For 6 films with (110) faces, the table gives the work function and mean nearest-neighbour distance calculated with PW91 in GPAW 26.7.0.

```
crystal         crystal structure                     film  work function (eV)  mean nearest-neighbour distance (Å)
Pt2Rh3Re5(110)                  –  10 Å, Pt at the surface                 5.1                                 2.63
RhRe(110)                       –  10 Å, Rh at the surface                 4.9                                 2.62
HfCu(110)               CsCl type                   11.3 Å                 4.0                                 2.74
Ca(110)                         –  10 Å, Ca at the surface                 2.8                                 3.85
Sr2Ca3(110)                     –  10 Å, Sr at the surface                 2.6                                 3.84
Ba2Ca3(110)                     –  10 Å, Ba at the surface                 2.4                                 3.83
```

The largest work function in the table belongs to Pt2Rh3Re5(110) (5.1 eV), the smallest to Ba2Ca3(110) (2.4 eV). The table shows a tendency for a larger mean nearest-neighbour distance to go along with a smaller work function.

Compared with Ba2Ca3(110), Ca(110) has the larger mean nearest-neighbour distance (3.85 Å against 3.83 Å), yet its work function, at 2.8 eV against 2.4 eV, is larger. Work function averages 2.6 eV among the 3 crystals that contain calcium and 4.7 eV among the others.